**Zinc-doped crystals: distance to the site's neighbours and maximum atomic spin moment**

We calculate the distance to the site's neighbours and maximum atomic spin moment of 8 zinc-doped crystals with r2SCAN+rVV10, running the unnamed code, and collect the results in this table.

```
crystal  crystal structure                      defect  mean distance to neighbours (Å)  max. spin moment of an atom (μB)
MoS2              P6_3/mmc  Zn-doped, cell of 54 atoms                           2.4912                              0.22
MgAl2O4               Cmcm  Zn-doped, cell of 70 atoms                           2.0189                              0.29
Fe                     fcc  Zn-doped, cell of 27 atoms                           2.5620                              2.93
GaBO3                 R-3c  Zn-doped, cell of 40 atoms                           1.7727                              0.19
AlNi7                Fm-3m  Zn-doped, cell of 32 atoms                           2.4722                              0.80
GaFe3           Cu3Au type  Zn-doped, cell of 32 atoms                           2.5610                              2.61
AlAgO2              Pna2_1  Zn-doped, cell of 32 atoms                           1.9352                              0.11
NbInO4                P2/c  Zn-doped, cell of 24 atoms                           2.1085                              0.13
```

As a rule, though not without exceptions, the distance to the site's neighbours is larger where the maximum atomic spin moment is larger. Compare Zn-doped MgAl2O4 with Zn-doped MoS2: Zn-doped MgAl2O4 has a larger maximum atomic spin moment (0.29 μB against 0.22 μB), and still its distance to the site's neighbours is smaller (2.0189 Å against 2.4912 Å).

For the 4 crystals that contain oxygen, the distance to the site's neighbours averages 1.9588 Å, compared with 2.5216 Å for the rest. At 2.5620 Å, the distance to the site's neighbours of Zn-doped Fe is the largest in the table. Zn-doped GaBO3 sits at the other end with 1.7727 Å.